Below you'll find density and volume per atom of 7 crystals that contain manganese, as calculated with LDA in the unnamed code. Mean atomic mass in the table comes from the formula, not from the calculations.

| crystal | density (g/cm³) | mean atomic mass (u) | volume per atom (Å³) |
|---|---|---|---|
| MnAuSb (P4/nmm) | 10.72 | 124.56 | 19.3 |
| Mn2CoRu (Pmmm) | 9.98 | 67.47 | 11.2 |
| MnNiGe (P6_3/mmc) | 8.96 | 62.09 | 11.5 |
| MnNi (CsCl type) | 8.34 | 56.82 | 11.3 |
| Mn2SeO (I-4m2) | 6.99 | 51.21 | 12.2 |
| Mn2CrGaN (P4/mmm) | 7.99 | 49.12 | 10.2 |
| MnB2 (P6/mmm) | 5.91 | 25.52 | 7.2 |

By and large, the mean atomic mass is higher for crystals whose volume per atom is larger. Not every crystal follows the trend. For Mn2SeO the volume per atom is 12.2 Å³, larger than the 11.2 Å³ of Mn2CoRu, and still its mean atomic mass (51.21 u) is lower than that of Mn2CoRu (67.47 u). Of all entries, MnAuSb shows the largest volume per atom, 19.3 Å³, and MnB2 the smallest, 7.2 Å³.